### Crystals that contain germanium: density of states near the Fermi level and longitudinal speed of sound from calculations

The table below lists 8 crystals that contain germanium with their density of states near the Fermi level and longitudinal speed of sound. All of these values come from PBEsol calculations run in the unnamed plane-wave code.

| crystal | structure | DOS within 0.2 eV of the Fermi level (states/eV per atom) | longitudinal speed of sound (km/s) |
|---|---|---|---|
| Ca3GeN | Pm-3m | 0.7 | 6.0 |
| TiMoGe | P-62m | 0.9 | 5.9 |
| MgScGe | P6_3/mmc | 0.5 | 5.8 |
| NiPtGe | Pmmn | 0.5 | 4.5 |
| Ge3Sn | P-4m2 | 0.1 | 4.4 |
| Ge7Pb | Pmm2 | 0.1 | 4.2 |
| LiAuGe | P6_3/mmc | 0.3 | 3.4 |
| GePb | wurtzite | 0.2 | 3.0 |

If you sort by density of states near the Fermi level, the longitudinal speed of sound tends to climb along with it. It is a tendency, not a strict rule. LiAuGe and Ge3Sn go against the trend. LiAuGe has the higher density of states near the Fermi level of the two (0.3 states/eV per atom versus 0.1 states/eV per atom), but its longitudinal speed of sound of 3.4 km/s is lower than the 4.4 km/s we get for Ge3Sn.